Computed elastic constant C11 and Debye temperature of crystals of three elements

The table below lists the elastic constant C11 and Debye temperature of 10 crystals of three elements. I calculated all values with PET-OMat-S in UPET.

\begin{tabular}{lrr}
\hline
crystal & C11 (GPa) & elastic Debye temperature (K) \\
\hline
Si2GeC3 (P6\_3mc) & 435.09 & 934 \\
FeNiIr2 (P-6m2) & 493.92 & 389 \\
SrCaS2 (P4/mmm) & 94.56 & 376 \\
NbAl2Co (I-4m2) & 181.15 & 361 \\
HfCo2Si (P4/mmm) & 235.55 & 357 \\
AlIn3P4 (P-43m) & 94.49 & 326 \\
Ta3NbMo4 (P4/mmm) & 292.25 & 282 \\
Ca3GeAs (Pm-3m) & 80.56 & 281 \\
LaNdBi2 (R-3m) & 77.50 & 170 \\
K4BeSb2 (R-3m) & 23.19 & 133 \\
\hline
\end{tabular}

As a tendency, the Debye temperature and the elastic constant C11 rise together in this table. Compare SrCaS2 with Ta3NbMo4. Although SrCaS2 has the higher Debye temperature, 376 K against 282 K, its elastic constant C11 of 94.56 GPa is lower than that of Ta3NbMo4, 292.25 GPa. A similar Debye temperature does not guarantee a similar elastic constant C11. Ta3NbMo4 has 282 K and Ca3GeAs has 281 K, but their elastic constants C11 are 292.25 GPa and 80.56 GPa.